### Band gap, energy above the bulk and layer spacing in sheets that contain aluminium

Using PBE+D3(BJ) as implemented in the unnamed code, the band gap, energy above the bulk and layer spacing were computed for 10 sheets that contain aluminium. The table summarizes these values.

```
crystal            form  band gap (eV)  energy above the bulk (J/m²)  layer spacing (Å)
AlCl3          3 layers           5.24                         0.192               5.88
MgAl2H8        2 layers           4.56                         0.384               5.77
AlHO2          4 layers           4.50                         1.089               5.97
AlBr3          3 layers           3.71                         0.207               6.25
Li3AlGa2S6     3 layers           2.11                         0.359               4.97
Al2SeS         3 layers           1.49                         0.288               8.01
AlGaTe2        2 layers           1.33                         0.310               8.42
AlGa2In3Se3S3  2 layers           1.18                         0.318               7.89
Al2GaInTeSe3   4 layers           0.97                         0.300               8.26
AlPd5I2        2 layers           0.00                         0.600               9.67
```

A larger layer spacing usually goes together with a smaller band gap in this table. Not every pair follows this rule. With 5.88 Å against 4.97 Å, AlCl3 has a larger layer spacing than Li3AlGa2S6, but its band gap is larger: 5.24 eV compared with 2.11 eV. Grouping the table shows a difference in layer spacing: a mean of 8.05 Å for the 3 crystals that contain selenium, and 6.70 Å for the rest. The largest layer spacing in the table belongs to AlPd5I2 (9.67 Å), while Li3AlGa2S6 has the smallest (4.97 Å).